## Table of effective hole mass, band gap and effective electron mass for crystals of space group P3m1

We calculated the effective hole mass, band gap and effective electron mass of 12 crystals of space group P3m1 with r2SCAN, using VASP 6.6.1, and list them in the following table. The geometries come from a prior relaxation with PBE+D3(BJ). The mean atomic mass is not a calculated result but follows from the chemical formula.

| crystal | hole mass (mₑ) | mean atomic mass (u) | band gap (eV) | electron mass (mₑ) |
|---|---|---|---|---|
| TiSn4SeS9 | 0.214 | 59.3 | 0.401 | 0.835 |
| Zr2Hf2Se5S3 | 0.284 | 85.9 | 0.448 | 0.463 |
| Zr4HfSe5S5 | 0.291 | 73.2 | 0.418 | 0.574 |
| HfSnSe3S | 0.296 | 94.4 | 0.558 | 0.389 |
| Ga4TeSe2S | 0.313 | 74.6 | 0.976 | 0.145 |
| Sn4Se3S5 | 0.603 | 72.7 | 0.829 | 0.354 |
| Mo2SeS3 | 0.735 | 61.2 | 0.799 | 0.563 |
| TiSnS4 | 0.771 | 49.1 | 0.618 | 0.809 |
| Mo4SeS7 | 0.899 | 57.3 | 0.724 | 0.631 |
| W4Se7S | 0.901 | 110.0 | 0.855 | 0.500 |
| WMo3Se5S3 | 1.049 | 80.2 | 0.344 | 0.605 |
| ScGaO3 | 1.057 | 32.5 | 2.249 | 0.350 |

Across the table, a larger effective electron mass generally occurs with a smaller band gap. Compared with HfSnSe3S, Mo2SeS3 has a larger effective electron mass (0.563 mₑ versus 0.389 mₑ) and yet a larger band gap (0.799 eV versus 0.558 eV). Ga4TeSe2S sits at the bottom of the effective electron mass range with 0.145 mₑ, and TiSn4SeS9 at the top with 0.835 mₑ. The calculations say nothing about whether every one of these crystals can be made. Some are purely hypothetical.